Calculated band gaps of crystals that contain aluminium

The table below gives the band gaps of 16 crystals that contain aluminium, calculated with PBE0 in the unnamed code. For the structures themselves, I relied on an earlier relaxation with r2SCAN. The mean atomic mass follows from the formula alone and was not calculated.

| crystal | band gap (eV) | mean atomic mass (u) |
|---|---|---|
| LuAlO3 (R-3c) | 7.715 | 49.99 |
| NbAlO4 (Pbcn) | 4.992 | 30.65 |
| Al2AsN (Cm) | 2.897 | 35.72 |
| AlN (wurtzite) | 6.349 | 20.49 |
| Al6As5N (P31m) | 2.207 | 45.88 |
| ScAlO3 (R-3c) | 6.548 | 23.99 |
| AlGaSbP (Pmm2) | 1.656 | 62.36 |
| TaNbAl2O8 (Cm) | 5.383 | 37.98 |
| Al6AsN5 (P31m) | 4.673 | 25.57 |
| Al2PN (P-4m2) | 0.679 | 24.74 |
| NbAl2SbO8 (Cm) | 5.614 | 33.05 |
| AlAs (wurtzite) | 3.031 | 50.95 |
| Sc8Al2GaInN12 (P-1) | 2.543 | 31.93 |
| AlGaSbP (I-4m2) | 1.717 | 62.36 |
| Al2PN (R3m) | 0.962 | 24.74 |
| Al6GaP7 (Cm) | 2.945 | 32.03 |

In this table, the band gap and the mean atomic mass do not appear to be related in any clear way. Averaged over the 5 crystals that contain oxygen, the band gap is 6.050 eV. For the remaining crystals it is 2.696 eV.